Crystals of space group R3m and their volume per atom and formation energy

Below are 14 crystals of space group R3m. The columns give their volume per atom and formation energy. These values come from PBEsol calculations in Quantum ESPRESSO. Unlike the other values, the mean atomic mass is not computed. It comes from the formula alone.

| crystal | volume per atom (Å³) | mean atomic mass (u) | formation energy (eV/atom) |
|---|---|---|---|
| In2Au2C3 | 16.36 | 94.2 | 1.37 |
| Si6Ge7Sn | 22.15 | 56.8 | 0.05 |
| GaTlP2 | 23.45 | 84.0 | -0.04 |
| Al4GaSb5 | 28.96 | 78.6 | -0.12 |
| InAuTe2 | 32.90 | 141.7 | -0.12 |
| Hg2AsCl | 29.84 | 127.9 | -0.15 |
| Ga7P5N2 | 17.48 | 47.9 | -0.27 |
| Ga3In2P5 | 22.20 | 59.4 | -0.29 |
| SrAg3AuSb2 | 22.40 | 121.7 | -0.30 |
| Cd3HgTe3Se | 32.93 | 124.9 | -0.33 |
| Co2NiRuSi8 | 13.13 | 41.9 | -0.49 |
| GaAlP2 | 20.29 | 39.7 | -0.49 |
| Ta4Nb3C7 | 10.96 | 77.6 | -0.67 |
| BaSr2Zr2Nb2O12 | 14.04 | 45.9 | -3.15 |

The volume per atom ranges from 10.96 Å³ to 32.93 Å³. The low end is Ta4Nb3C7. The high end is Cd3HgTe3Se. The mean atomic mass mostly grows with the volume per atom. A few crystals may break this pattern. GaAlP2 and Ta4Nb3C7 go against this tendency. GaAlP2 has the larger volume per atom, 20.29 Å³ against 10.96 Å³. Yet its mean atomic mass is lower, 39.7 u against 77.6 u. A similar volume per atom does not mean a similar mean atomic mass. Si6Ge7Sn and SrAg3AuSb2 show this. Their volumes per atom are 22.15 Å³ and 22.40 Å³, their mean atomic masses 56.8 u and 121.7 u.